Calculated minimum optical phonon frequency and lattice parameter b: crystals of space group Imma

The table below collects the minimum optical phonon frequency and lattice parameter b for 7 crystals of space group Imma, computed with rigid-ion Morse in LAMMPS 22 Jul 2025.

```
crystal   min. optical phonon at Γ (cm⁻¹)   b (Å)
TiZnO3                              -65.3  7.5746
SrSnO3                               31.4  8.0992
CaMnSnO4                            103.0  6.4356
ScAlO3                              115.7  7.5390
TiMnZnO4                            121.2  5.9863
MgZnGeO4                            127.0  5.8620
MgAl2O4                             213.1  5.7049
```

On the whole, lattice parameter b and minimum optical phonon frequency pull in opposite directions, in the sense that crystals whose lattice parameter b is larger mostly have a lower minimum optical phonon frequency. Take SrSnO3 and TiZnO3, though. The lattice parameter b of SrSnO3 is larger, 8.0992 Å to 7.5746 Å, but its minimum optical phonon frequency, at 31.4 cm⁻¹, is higher than the -65.3 cm⁻¹ of TiZnO3. Of all the crystals here, MgAl2O4 gives the highest minimum optical phonon frequency, 213.1 cm⁻¹, and TiZnO3 the lowest minimum optical phonon frequency, -65.3 cm⁻¹. So look at the table of phonon frequencies here. Whenever you see a negative number, read it as an imaginary frequency. That tells us the structure isn't stable in this form. Calculations like these do not tell us whether every one of these crystals can actually be made, and some exist only on paper.